# Results: surface energy and ionisation energy for films that contain phosphorus

I used VASP with r2SCAN to calculate the surface energy and ionisation energy of the 18 films that contain phosphorus in this table.

| crystal | crystal structure | film | surface energy (J/m²) | ionisation energy (eV) |
|---|---|---|---|---|
| Al2GaIn2P5(11-20) | R3m | 8.0 Å | 0.81 | 5.72 |
| In5Sb3P2(100) | Imm2 | 8.9 Å | 0.49 | 5.03 |
| GaInP2(11-20) | P3m1 | 8.0 Å | 0.64 | 5.65 |
| Al3SbPN(010) | Cm | 3.6 Å | 0.47 | 5.78 |
| RuPSe(010) | P2_1/c | 5.9 Å | 1.23 | 5.06 |
| CaCuP(11-20) | P6_3/mmc | 8.0 Å | 1.19 | 3.68 |
| B4PN3(010) | Cm | 4.1 Å | 1.54 | 6.04 |
| Al2InP3(100) | Imm2 | 5.9 Å | 0.98 | 5.70 |
| InP(11-20) | wurtzite | 8.3 Å | 0.64 | 5.61 |
| Mg3P2(111) | Pn-3m | 13.9 Å | 0.48 | 4.28 |
| Al5SbAs3P(010) | Cm | 8.1 Å | 0.80 | 5.59 |
| In3SbAsP(100) | Imm2 | 8.9 Å | 0.51 | 4.91 |
| YPO4(110) | I4_1/amd | 9.7 Å | 1.07 | 7.69 |
| In3AsPN(11-20) | P3m1 | 7.9 Å | 0.44 | 5.30 |
| CaZn2P2(10-11) | P-3m1 | 9.2 Å | 1.06 | 5.06 |
| Ba2Sr2P2O(100) | I4/mmm | 12.1 Å | 0.85 | 2.24 |
| CuPN2(110) | I-42d | 4.6 Å | 1.66 | 5.60 |
| GaIn4P5(11-20) | R3m | 8.2 Å | 0.69 | 5.50 |

I see no clear relation between ionisation energy and surface energy in this table. Similar ionisation energy does not mean similar surface energy here: CuPN2(110) (5.60 eV, 1.66 J/m²) and GaIn4P5(11-20) (5.50 eV, 0.69 J/m²).